We run PBEsol+D3(BJ) calculations in GPAW on 9 crystals of space group F-43m and collect their band gaps in the table below. The structures we start from come out of an earlier relaxation with r2SCAN, not with the method used here. Unlike the other columns, the mean atomic mass follows from the formula rather than from the calculations. Keep in mind that calculations like these cannot show whether every one of these crystals can be made. Some exist only on paper.

```
crystal    band gap (eV)  mean atomic mass (u)
Zn4SiSnO8          1.369                    38
Li2AuGe            0.000                    71
Ag2AuGe            0.000                   121
MgZnGa4O8          2.874                    35
Li2AuSn            0.000                    82
Zn2AuGe            0.000                   100
SnSiO4             2.921                    35
Mg4SiSnO8          3.183                    27
MgZnIn4O8          1.557                    48
```

Among these crystals, 5 contain oxygen. Their band gap averages 2.381 eV, compared with 0.000 eV for the others. Band gap and mean atomic mass tend to pull in opposite directions here: a larger band gap usually comes with a lower mean atomic mass. Compare MgZnIn4O8 with Zn4SiSnO8. With 1.557 eV against 1.369 eV, MgZnIn4O8 has the larger band gap, yet its mean atomic mass of 48 u comes out higher than the 38 u we find for Zn4SiSnO8.